Listed below are 8 crystals that contain manganese with their net spin moment per atom, effective hole mass and volume per atom. The values were calculated in VASP at the r2SCAN level. The mean atomic mass was taken from the formula and was not calculated. Not all of the crystals here are known to be makeable. Calculations of this kind did not decide this, and some exist only on paper.

```
crystal,structure,mean atomic mass (u),net moment per atom (μB),hole mass (mₑ),volume per atom (Å³)
MnCuO2,P-1,37.6,0.0,2.05,11.472
Sr3Mn2O8,R-3m,38.5,0.3,2.22,13.769
MnTl4SnF12,R-3m,67.7,0.2,2.14,17.369
Mn2Cu4SiGeS8,Pm,45.1,0.6,0.61,18.701
Sc4MnZnSe8,F-43m,66.6,0.4,0.35,24.228
K2MnS2,Ibam,39.5,1.0,1.14,27.277
Mn2PbTe2Se,Imm2,108.5,1.7,0.51,34.255
CsMnI3,P6_3/mmc,113.7,0.0,1.69,41.299
```

In most cases, a higher mean atomic mass went with a larger volume per atom. MnTl4SnF12 and K2MnS2 went against this. With a mean atomic mass of 67.7 u, MnTl4SnF12 exceeded K2MnS2, at 39.5 u, yet the volume per atom of MnTl4SnF12 was 17.369 Å³ and thus smaller than the 27.277 Å³ of K2MnS2. The volume per atom ranged from 11.472 Å³ for MnCuO2 to 41.299 Å³ for CsMnI3.